## Calculated mean nearest-neighbour distance and net spin moment per atom of crystals of four elements

The table below lists the mean nearest-neighbour distance and net spin moment per atom of 15 crystals of four elements, all calculated with PBEsol in the unnamed code.

| crystal | mean nearest-neighbour distance (Å) | net moment per atom (μB) |
|---|---|---|
| TiNb2VS8 (Cm) | 2.31 | 0.08 |
| InFe3Co3Ir (Pmmm) | 2.47 | 1.72 |
| TiNi4SnO8 (F-43m) | 1.95 | 0.57 |
| Ca2Eu2As2O (I4/mmm) | 2.60 | 2.00 |
| Na2GaNiF7 (Imma) | 1.99 | 0.18 |
| EuZn2AlPt (Imm2) | 2.64 | 1.37 |
| AlInCu2O5 (P6_3/mmc) | 1.93 | 0.21 |
| Sr2GaOsO6 (Fm-3m) | 2.11 | 0.28 |
| Nb2Co2CuAg (Pmna) | 2.48 | 0.17 |
| Na2CeYSe4 (C2/m) | 2.90 | 0.12 |
| ZrHf2VN4 (Cmmm) | 2.19 | 0.12 |
| Y2TiCoO6 (Fm-3m) | 2.03 | 0.08 |
| MnFeNiPt5 (Immm) | 2.69 | 1.14 |
| Ti2NbCo4Ag (P2/m) | 2.46 | 0.17 |
| CrCo2Pd3O6 (C2/m) | 1.92 | 0.25 |

Between the mean nearest-neighbour distance and the net spin moment per atom there is no clear relation in this table. Although the mean nearest-neighbour distance is almost equal for InFe3Co3Ir (2.47 Å) and Ti2NbCo4Ag (2.46 Å), the net spin moment per atom differs markedly, 1.72 μB against 0.17 μB.